Crystals that contain chlorine, computed band gap and volume per atom

The table below lists the band gap and volume per atom of 18 crystals that contain chlorine, calculated with PBEsol in VASP. The mean atomic mass is derived from the formula alone and does not come from the calculations.

```
crystal,structure,band gap (eV),mean atomic mass (u),volume per atom (Å³)
CsKAg4IBrCl4,Pm,2.091,79.34,30.12
Ba2MgI2Cl4,I4/mmm,3.552,77.17,36.22
CsRbAgBiCl6,F-43m,1.584,74.79,30.17
Cs2ScAuCl6,P-3m1,2.114,72.04,28.48
La2BrCl5,Pm,3.785,66.87,26.45
La2NCl3,Ibam,3.284,66.36,23.62
Rb2CuBiCl6,P-3m1,1.956,65.62,27.97
Sr2Cl2O,Cmmm,3.351,52.43,23.34
TlClO4,F-43m,4.690,50.64,17.91
NaAgCl2,P3m1,1.844,50.44,21.02
KLiWCl6,F-43m,0.000,49.18,24.07
Li2PtCl6,Fm-3m,1.488,46.85,22.95
LiAgCl2,R3m,2.222,46.43,22.71
InBSCl4,F-43m,0.000,42.78,23.53
NaCoCl3,Cmcm,0.000,37.65,19.13
Ca2PCl,R-3m,1.331,36.65,24.64
Li6IBrCl4,Cmmm,5.020,32.52,18.72
Ca4ClF7,P-43m,5.651,27.40,14.75
```

The largest volume per atom in the table belongs to Ba2MgI2Cl4, at 36.22 Å³. The smallest belongs to Ca4ClF7, at 14.75 Å³. On the whole, the volume per atom is larger where the mean atomic mass is higher, though the tendency is not strict.

TlClO4 and Ca2PCl run against this tendency. TlClO4 has the higher mean atomic mass of the two (50.64 u against 36.65 u), yet its volume per atom is smaller (17.91 Å³ against 24.64 Å³). Averaged over the 3 crystals that contain caesium, the volume per atom is 29.59 Å³. For the others the average is 23.14 Å³. It is known that PBEsol tends to give band gaps below the measured values. Whether each of these crystals can be made is not settled by such calculations, and several exist only on paper.